The table lists the longitudinal speed of sound and bulk modulus of 21 crystals that contain tungsten, calculated with PET-OMAD-S in UPET.

```
crystal      structure  longitudinal speed of sound (km/s)  bulk modulus (GPa)
TiW2SnS8          C2/m                               3.746                  43
KW3              Fm-3m                               3.942                 173
BaSrWMoO8          I-4                               4.214                  64
Ta4W5            P-3m1                               4.299                 237
Nb3W              R-3m                               4.481                 178
AgW3              P2/m                               4.549                 257
WMo2Sn6           C222                               4.673                 138
HfPdWSi           Pmmm                               4.779                 194
W3Mo             Fm-3m                               5.040                 287
TaWC              P3m1                               5.187                 274
TaWMo3              Cm                               5.215                 251
W2C               Pbcn                               5.449                 329
TaWN            P4/nmm                               5.608                 321
TaW2N3             R32                               5.935                 350
HfWO4             P2_1                               5.944                 246
HfWCN             P3m1                               5.948                 286
TiNbAl2W2C2       P3m1                               5.971                 174
HfTiW2O8          Pmma                               6.127                 233
CoW2B2            Immm                               6.328                 321
W3Mo5N8           C2/m                               7.237                 356
WMoC2            P-3m1                               7.521                 359
```

- The highest bulk modulus in the table belongs to WMoC2 (359 GPa), the lowest to TiW2SnS8 (43 GPa).
- Most crystals with a higher bulk modulus also show a higher longitudinal speed of sound, although the pattern is not strict.
- Compare W3Mo and TiNbAl2W2C2: the bulk modulus is 287 GPa for W3Mo and 174 GPa for TiNbAl2W2C2, yet the longitudinal speed of sound of W3Mo, 5.040 km/s, is lower than that of TiNbAl2W2C2, 5.971 km/s.
- The tendency also fails for W2C relative to HfTiW2O8: despite a higher bulk modulus (329 GPa against 233 GPa), W2C shows a lower longitudinal speed of sound, namely 5.449 km/s against 6.127 km/s.
- The longitudinal speed of sound of Ta4W5 is 4.299 km/s and that of HfTiW2O8 is 6.127 km/s, although their bulk modulus is nearly the same: 237 GPa against 233 GPa.
- For the 4 crystals that contain nitrogen, the mean bulk modulus comes to 328 GPa. The remaining crystals average 221 GPa.